### Cadmium vacancies: outward shift of the neighbours and maximum shift of a host atom

Listed below are 14 cadmium vacancies. For each, the outward shift of the neighbours and maximum shift of a host atom were calculated with SevenNet-0, using SevenNet 0.13.0.

| crystal | crystal structure | defect | mean outward shift of neighbours (Å) | max. shift of a host atom (Å) |
|---|---|---|---|---|
| Cd3As2 | P4_2/nmc | Cd vacancy (site 1 of 3), cell of 39 atoms | −0.06 | 0.552 |
| MgZnCd2O4 | Pm | Cd vacancy (site 2 of 2), cell of 31 atoms | 0.24 | 0.526 |
| Ga2CdTe4 | I-4 | Cd vacancy, cell of 34 atoms | −0.41 | 0.455 |
| Zn3CdO4 | P3m1 | Cd vacancy (site 2 of 2), cell of 47 atoms | 0.08 | 0.336 |
| Zn2CdSe3 | P3m1 | Cd vacancy, cell of 23 atoms | −0.27 | 0.325 |
| BaSrCd4P4 | C2/m | Cd vacancy (site 1 of 2), cell of 29 atoms | 0.12 | 0.298 |
| Mg2ZnCdO4 | P3m1 | Cd vacancy, cell of 31 atoms | 0.13 | 0.297 |
| ZnCdO2 | P3m1 | Cd vacancy, cell of 35 atoms | 0.10 | 0.268 |
| CdSe | zinc blende | Cd vacancy, cell of 31 atoms | −0.26 | 0.265 |
| CdHg2Te2Se | P3m1 | Cd vacancy, cell of 23 atoms | −0.10 | 0.257 |
| MgCdF4 | Cmmm | Cd vacancy, +1.5% biaxial strain in the (010) plane, cell of 23 atoms | 0.12 | 0.246 |
| HfCdO3 | R3c | Cd vacancy, cell of 69 atoms | 0.17 | 0.168 |
| In2CdO4 | Imma | Cd vacancy, cell of 27 atoms | 0.12 | 0.151 |
| Mg2CdO3 | I4/mmm | Cd vacancy, cell of 29 atoms | 0.08 | 0.106 |

The outward shift of the neighbours varies without a clear pattern when the crystals are compared by maximum shift of a host atom. The largest maximum shift of a host atom in the table belongs to the Cd vacancy in Cd3As2, at 0.552 Å. The smallest belongs to the Cd vacancy in Mg2CdO3, at 0.106 Å. The maximum shift of a host atom is almost equal for the Cd vacancy in ZnCdO2 (0.268 Å) and the Cd vacancy in CdSe (0.265 Å). The outward shift of the neighbours is 0.10 Å for the Cd vacancy in ZnCdO2 and −0.26 Å for the Cd vacancy in CdSe.